A table of minimum direct gap, formation energy and volume per atom for crystals that contain oxygen

Using PBE as implemented in VASP, we computed the minimum direct gap, formation energy and volume per atom of 9 crystals that contain oxygen, and the table shows them side by side.

```
crystal    structure  minimum direct gap (eV)  formation energy (eV/atom)  volume per atom (Å³)
LuScGa2O6      P-3m1                      2.8                       -2.73                 11.76
AlInO3            Cc                      2.3                       -2.20                 15.47
MgCd5O6           Cm                      0.2                       -1.27                 16.20
SrZrAl2O6      I-42m                      2.8                       -3.01                 10.44
ZnIn2O4          R3m                      0.5                       -1.47                 13.63
Ti2Sn3O10       Cmmm                      1.6                       -2.18                 11.85
Y3ScO6            R3                      4.7                       -3.54                 13.99
KTa2HO6           R3                      3.8                       -2.25                 14.87
HfTiGe2O8       Cmmm                      1.4                       -2.42                 10.76
```

- Of all the crystals listed, Y3ScO6 has the largest minimum direct gap (4.7 eV) and MgCd5O6 the smallest minimum direct gap (0.2 eV).
- A higher formation energy generally goes with a smaller minimum direct gap here, although individual crystals may not follow it.
- One pair that goes against it is AlInO3 and HfTiGe2O8. Although AlInO3 has the higher formation energy, -2.20 eV/atom compared with -2.42 eV/atom, its minimum direct gap of 2.3 eV is larger than the 1.4 eV of HfTiGe2O8.